### Data on density, Young's modulus and volume per atom for crystals that contain selenium

Calculations with PET-OMAD-S in UPET give the density, Young's modulus and volume per atom of 19 crystals that contain selenium, collected in the table.

\begin{tabular}{lrrr}
\hline
crystal & density (g/cm³) & Young's modulus (GPa) & volume per atom (Å³) \\
\hline
Mg4SeO3 (Pm-3m) & 3.698 & 184.05 & 12.58 \\
Be4SeS3 (P-43m) & 2.958 & 145.71 & 14.82 \\
Zn2BeSeS2 (P3m1) & 4.224 & 92.73 & 18.53 \\
Zn4TeSe2S (C2/m) & 6.339 & 87.31 & 18.96 \\
Zn3SeS2 (Imm2) & 4.645 & 82.04 & 20.21 \\
Zn5TeSeS3 (C222\_1) & 4.880 & 78.21 & 21.43 \\
MgHg2Se3 (Immm) & 8.280 & 55.19 & 22.14 \\
Al2Ag2Se3S (C2) & 4.844 & 41.57 & 23.08 \\
Mg3SeS2 (Imm2) & 2.525 & 42.00 & 23.68 \\
InTlSeS (P4/mmm) & 7.435 & 41.54 & 24.02 \\
ZnCd7TeSe3S4 (Pm) & 5.303 & 44.82 & 26.32 \\
BaZrSe3 (Pnma) & 5.813 & 65.72 & 26.59 \\
CdPb3Se4 (Pm-3m) & 8.069 & 61.30 & 27.01 \\
AlIn3Hg2Se8 (C2) & 6.024 & 41.24 & 27.65 \\
Mg2PbSe2S (Cmc2\_1) & 4.410 & 18.28 & 27.97 \\
In3SbTe5Se (Cm) & 6.714 & 28.32 & 29.26 \\
Cd4TeSe3 (Cm) & 5.708 & 38.70 & 29.61 \\
Hg2TeSe (P-4m2) & 7.956 & 34.23 & 31.71 \\
Na2Se (Pn-3m) & 1.711 & 23.52 & 40.43 \\
\hline
\end{tabular}

Mg4SeO3 has the highest Young's modulus in the table at 184.05 GPa, while Mg2PbSe2S has the lowest at 18.28 GPa. In most cases, the volume per atom is smaller where the Young's modulus is higher. Compared with Al2Ag2Se3S, BaZrSe3 has a higher Young's modulus, 65.72 GPa against 41.57 GPa, and nevertheless a larger volume per atom, 26.59 Å³ against 23.08 Å³. Another counterexample involves CdPb3Se4 and Mg3SeS2. Although CdPb3Se4 has the higher Young's modulus of the two (61.30 GPa against 42.00 GPa), its volume per atom of 27.01 Å³ is larger than the value of 23.68 Å³ for Mg3SeS2.